Results for films that contain silver: work function and density of states near the Fermi level

For each of 10 films that contain silver, the table lists the work function and density of states near the Fermi level. These are computed values, obtained with PBEsol as implemented in SIESTA 5.4.2. We took the crystal structures from an earlier relaxation with r2SCAN.

```
crystal        crystal structure    film  work function (eV)  DOS within 0.2 eV of the Fermi level (states/eV per atom)
CuAg(001)                 P2_1/m  17.9 Å               4.330                                                       0.27
AlAg4(10-11)                R-3m   5.0 Å               4.305                                                       0.31
CuAgSn(001)               I4/mmm  18.9 Å               4.344                                                       0.32
Zn2Ag(10-10)            P6_3/mmc   8.8 Å               4.076                                                       0.36
AgSnBi(11-20)               R-3m   4.5 Å               4.186                                                       0.54
NiCu2Ag(110)                P4mm   7.6 Å               4.533                                                       0.68
YAg(110)               CsCl type  10.1 Å               2.831                                                       0.82
TiCu2AgW(110)               I4mm   5.7 Å               3.902                                                       1.28
Zr4AgAu(110)              P4/mmm   9.2 Å               3.192                                                       1.38
Ag2Pd7(10-11)              P-31m  10.6 Å               4.779                                                       1.53
```

No crystal in the table exceeds the work function of Ag2Pd7(10-11), which is 4.779 eV, and none falls below that of YAg(110), which is 2.831 eV. The work function does not follow the density of states near the Fermi level in any clear way here.